The calculations used SevenNet-l3i5+D3(BJ) as implemented in SevenNet. They were carried out for 8 crystals of space group Cm. The table gives the resulting Young's modulus, longitudinal speed of sound and Poisson's ratio.

| crystal | Young's modulus (GPa) | longitudinal speed of sound (km/s) | Poisson's ratio |
|---|---|---|---|
| Cs3Rb5O4 | 10.2 | 2.1 | 0.35 |
| AlIn3Sb4 | 35.0 | 3.4 | 0.37 |
| MgZn3Se4 | 47.6 | 4.2 | 0.37 |
| Mg2Zn6TeSeS6 | 55.9 | 4.8 | 0.36 |
| Zn8TeSeS6 | 64.3 | 4.7 | 0.35 |
| In2Cd3SnO8 | 69.7 | 4.8 | 0.40 |
| MgZn4CdO6 | 91.2 | 5.6 | 0.38 |
| AlGa2As3N6 | 105.1 | 5.5 | 0.31 |

The highest Young's modulus in the table belongs to AlGa2As3N6, with 105.1 GPa. The lowest belongs to Cs3Rb5O4, with 10.2 GPa. The Young's modulus and the longitudinal speed of sound tend to rise together. This holds for most, though not necessarily all, entries. Zn8TeSeS6 does not fit this pattern when set beside Mg2Zn6TeSeS6. Its Young's modulus is higher, 64.3 GPa against 55.9 GPa. Its longitudinal speed of sound is lower, 4.7 km/s against 4.8 km/s.